The table below lists the maximum gap near the Fermi level and defect formation energy of 18 point defects in crystals that contain germanium, calculated with r2SCAN in VASP.

| crystal | crystal structure | defect | max. gap near the Fermi level (eV) | defect formation energy (eV) |
|---|---|---|---|---|
| Si3Ge3N8 | P3 | Ge vacancy (site 1 of 2), cell of 27 atoms | 2.23 | 9.32 |
| Si6GeC5 | P31m | C vacancy (site 1 of 2), cell of 35 atoms | 0.49 | 4.51 |
| Si9Ge | Cm | Ge interstitial, cell of 31 atoms | 0.70 | 4.50 |
| MgGeN2 | R3m | Ge interstitial, cell of 29 atoms | 1.39 | 4.27 |
| CuIrGeS4 | Imma | S-on-Ir antisite, cell of 28 atoms | 0.24 | 4.25 |
| SiGeSn2O8 | I-4 | O vacancy (next to 1 Ge), cell of 23 atoms | 1.76 | 3.81 |
| SiGeO4 | I4_1md | H interstitial, cell of 49 atoms | 3.98 | 3.62 |
| Ge5SnN8 | Pm | Sn interstitial, cell of 29 atoms | 1.17 | 3.51 |
| Si2Ge3SnN8 | Imm2 | Li interstitial, cell of 29 atoms | 2.29 | 3.16 |
| SiGe5N8 | Pm | N vacancy (site 5 of 8), cell of 27 atoms | 0.60 | 3.00 |
| BeCu2GeTe4 | I-4 | Ge interstitial, cell of 41 atoms | 0.43 | 2.15 |
| ZrHfGe2O8 | I-4 | Li interstitial, cell of 25 atoms | 4.70 | 1.64 |
| Ge2Sb2Se5 | – | Sb-on-Ge antisite, sheet, cell of 36 atoms | 0.73 | 0.58 |
| Ge7Te6Se | R3 | Ge vacancy (site 3 of 3), cell of 27 atoms | 0.79 | 0.34 |
| Si7Ge | Pm | Ge-on-Si antisite (site 1 of 7), cell of 32 atoms | 0.49 | 0.05 |
| SiGe2Sn | P-4m2 | Ge-on-Sn antisite, cell of 32 atoms | 0.29 | −0.14 |
| Ge2SiN4 | I-42d | Si-on-Ge antisite, cell of 28 atoms | 3.13 | −2.46 |
| Si6Ge3Sn | Imm2 | O interstitial, cell of 31 atoms | 0.35 | −3.15 |

Among the crystals in the table, the Ge vacancy in Si3Ge3N8 has the highest defect formation energy, at 9.32 eV, and the O interstitial in Si6Ge3Sn has the lowest defect formation energy, at −3.15 eV. Taken across the table, maximum gap near the Fermi level and defect formation energy vary without any evident pattern between them. The defects considered carry no charge. Their energies are stated for atoms exchanged with the pure elements.